### Crystals of space group Ccce: density of states near the Fermi level and lattice parameter b

The density of states near the Fermi level and lattice parameter b of 8 crystals of space group Ccce were computed at the LDA level with VASP 6.6.1. The table below collects the results.

```
crystal  DOS within 0.2 eV of the Fermi level (states/eV per atom)  b (Å)
PtSi4                                                        0.106   9.79
Al4Pt                                                        0.325  11.45
PdSn4                                                        0.380  11.43
Cd4Pt                                                        0.390  12.27
PtPb4                                                        0.392  11.95
AuSn4                                                        0.414  11.67
InSn4                                                        0.523  12.26
PtSb4                                                        0.575  12.06
```

As a tendency, the lattice parameter b was larger for crystals with a higher density of states near the Fermi level. AuSn4 was an exception when compared with Cd4Pt. Its density of states near the Fermi level was higher, 0.414 states/eV per atom against 0.390 states/eV per atom, and yet its lattice parameter b was smaller, 11.67 Å against 12.27 Å. The highest density of states near the Fermi level was found for PtSb4, at 0.575 states/eV per atom. The lowest density of states near the Fermi level belonged to PtSi4, at 0.106 states/eV per atom.